Listed here are 10 crystals that contain rubidium together with their entropy at 298 K, volume per atom and transverse speed of sound, which were obtained from PET-OMAD-S calculations in UPET 0.3.1.

```
crystal           entropy at 298 K (J/(K·mol of atoms))  volume per atom (Å³)  transverse speed of sound (km/s)
Rb2BrCl (P4/mmm)                                     52                  37.7                               1.6
RbK3Cl4 (Pm-3m)                                      44                  31.7                               2.0
Rb4ICl3 (Pm-3m)                                      53                  39.2                               1.6
RbLuSe2 (R-3m)                                       43                  28.7                               2.0
RbKMg2F6 (Fm-3m)                                     25                  13.1                               3.5
RbScSe2 (R-3m)                                       39                  26.6                               2.4
Cs2RbI3 (P-3m1)                                      61                  44.2                               1.3
Rb3KBr4 (Pm-3m)                                      53                  39.0                               1.5
RbK3Br4 (Pm-3m)                                      51                  36.5                               1.6
RbKF2 (P4/mmm)                                       38                  20.6                               2.2
```

Moving to entries with a larger volume per atom, one usually finds that the entropy at 298 K is higher as well. The 3 crystals that contain bromine have a mean volume per atom of 37.7 Å³, compared with 29.2 Å³ for the rest.